This table covers 7 films with (001) faces that contain molybdenum. Their surface energy, density of states near the Fermi level and work function were calculated with PBEsol using VASP.

```
crystal       crystal structure    film  surface energy (J/m²)  DOS within 0.2 eV of the Fermi level (states/eV per atom)  work function (eV)
Ta6Mo(001)                 C2/m   7.2 Å                    3.1                                                      1.063                3.83
WMo2(001)                I4/mmm   9.4 Å                    3.6                                                      0.959                3.97
W2Mo3(001)                 C2/m   8.1 Å                    3.8                                                      0.910                4.17
MoGe2(001)                 Pnma   4.3 Å                    2.4                                                      0.807                4.12
MoB(001)                   Cmcm   9.2 Å                    3.8                                                      0.639                4.40
WMoC(001)                P2_1/c   9.1 Å                    3.5                                                      0.611                4.36
TiMoSi4(001)               P2/c  11.8 Å                    2.1                                                      0.472                4.81
```

The density of states near the Fermi level ranges from 0.472 states/eV per atom for TiMoSi4(001) to 1.063 states/eV per atom for Ta6Mo(001). In most cases, a crystal whose work function is larger has a lower density of states near the Fermi level. Against the trend, W2Mo3(001) combines a larger work function than MoGe2(001) (4.17 eV versus 4.12 eV) with a higher density of states near the Fermi level (0.910 states/eV per atom versus 0.807 states/eV per atom).